Each row below is one of 12 crystals that contain fluorine, with its band gap, density and minimum optical phonon frequency as calculated by VASP 6.6.1 using r2SCAN.

| crystal | structure | band gap (eV) | density (g/cm³) | min. optical phonon at Γ (cm⁻¹) |
|---|---|---|---|---|
| PdF2 | rutile | 0.0 | 5.9 | -174.70 |
| RbBiF4 | R-3m | 5.2 | 5.6 | 52.94 |
| BaAsF | Cmcm | 0.0 | 5.3 | 79.81 |
| BaGeF6 | R-3m | 6.9 | 4.9 | -45.50 |
| SnClF | P4/nmm | 2.7 | 4.9 | -88.16 |
| Cs2RbBiF6 | Fm-3m | 5.3 | 4.7 | -79.69 |
| Rb3TeF | Pm-3m | 2.8 | 4.0 | 49.38 |
| Rb2SiF6 | Fm-3m | 8.3 | 3.5 | 84.85 |
| MgF2 | rutile | 8.1 | 3.2 | 84.50 |
| CaClF | P4/nmm | 6.3 | 3.0 | 147.11 |
| K2MgF4 | I4/mmm | 7.5 | 2.9 | 120.42 |
| ScH2F | P4/mmm | 2.7 | 1.8 | -125.10 |

If you sort by minimum optical phonon frequency, CaClF comes out on top with 147.11 cm⁻¹, while PdF2 sits at the bottom with -174.70 cm⁻¹. Crystals with a higher minimum optical phonon frequency tend to have a larger band gap as well, though not in every case. One exception is BaAsF. Its minimum optical phonon frequency is higher than that of Cs2RbBiF6 (79.81 cm⁻¹ against -79.69 cm⁻¹), yet its band gap is smaller (0.0 eV against 5.3 eV). Negative values in this phonon table are how the workflow reports imaginary frequencies. If one appears, the structure is not stable in the form given here.